# Maximum atomic spin moment and gap between filled and empty levels for a set of point defects in crystals that contain selenium

The table lists the maximum atomic spin moment and gap between filled and empty levels of 10 point defects in crystals that contain selenium, calculated with HSE03 in VASP 6.6.1. A separate method, PBEsol, was used to relax the structures first.

| crystal | crystal structure | defect | max. spin moment of an atom (μB) | gap between filled and empty levels (eV) |
|---|---|---|---|---|
| Cd5SeS4 | Cm | Mn-doped, cell of 30 atoms | 4.41 | 1.63 |
| CdHgTeSe | R3m | Sb-doped, cell of 28 atoms | 0.29 | 0.00 |
| Al2TeSe | – | 16.7% As, sheet | 0.28 | 0.64 |
| MoSe2 | – | 4.17% P, sheet | 0.21 | 0.21 |
| GeAsSe | – | Ga-doped, sheet, cell of 24 atoms | 0.15 | 0.17 |
| Y2Te2Se | – | As-doped, sheet, cell of 35 atoms | 0.15 | 0.00 |
| Ge4Se3S | – | P-doped, sheet, cell of 32 atoms | 0.08 | 0.00 |
| SrMgSe2 | R-3m | Ag-doped, −1.5% biaxial strain in the (0001) plane, cell of 28 atoms | 0.06 | 0.00 |
| BiSbTeSe2 | – | 14.3% I, sheet | 0.05 | 0.00 |
| BaSe | rock salt | Se vacancy, cell of 31 atoms | 0.02 | 0.00 |

As a tendency, the gap between filled and empty levels is larger where the maximum atomic spin moment is larger. Sb-doped CdHgTeSe breaks this tendency: its maximum atomic spin moment is larger than that of Ga-doped GeAsSe (0.29 μB against 0.15 μB), yet its gap between filled and empty levels is smaller (0.00 eV against 0.17 eV). The largest maximum atomic spin moment belongs to Mn-doped Cd5SeS4, at 4.41 μB, and the smallest maximum atomic spin moment to the Se vacancy in BaSe, at 0.02 μB.